## Data set on point defects in crystals that contain germanium: density of states near the Fermi level and substitution energy

For 13 point defects in crystals that contain germanium, the density of states near the Fermi level and substitution energy were computed with r2SCAN using GPAW, and the results are collected in the following table.

```
crystal      crystal structure                      defect  DOS within 0.4 eV of the Fermi level (states/eV per atom)  substitution energy (eV)
Si4Ge3SnC2                  Cm  Sb-doped, cell of 30 atoms                                                      0.084                       0.9
Si2GeC                    P3m1  As-doped, cell of 32 atoms                                                      0.108                      -0.5
Si3Ge2C                   P3m1  As-doped, cell of 24 atoms                                                      0.116                      -0.2
Si3Ge2Sn2C3               P3m1  Sb-doped, cell of 30 atoms                                                      0.139                       1.6
Ge3Sn2C                   P3m1   N-doped, cell of 24 atoms                                                      0.160                      -0.6
Si4Ge2SnC3                P3m1  As-doped, cell of 30 atoms                                                      0.165                       1.2
GeSn                      P3m1   P-doped, cell of 24 atoms                                                      0.171                       0.3
SiGeSn                    P3m1  Bi-doped, cell of 24 atoms                                                      0.191                       1.2
IrGe4                   P3_121  Pt-doped, cell of 30 atoms                                                      0.198                       0.2
YAl2Ge2                  P-3m1  Si-doped, cell of 30 atoms                                                      0.298                       0.1
Ge                       Pm-3m  Sn-doped, cell of 32 atoms                                                      0.439                       0.3
SrPd2Ge2                I4/mmm  Ga-doped, cell of 25 atoms                                                      0.510                      -0.1
Ti4Si3Ge                  Fmmm  Ni-doped, cell of 32 atoms                                                      0.565                      -0.5
```

The lowest substitution energy was calculated for N-doped Ge3Sn2C, -0.6 eV, whereas Sb-doped Si3Ge2Sn2C3 reaches the highest substitution energy in the set, 1.6 eV. No tendency linking the substitution energy to the density of states near the Fermi level could be identified from these data. Averaged over the 6 crystals that contain tin, the substitution energy is 0.8 eV. For the remaining crystals the mean is -0.1 eV.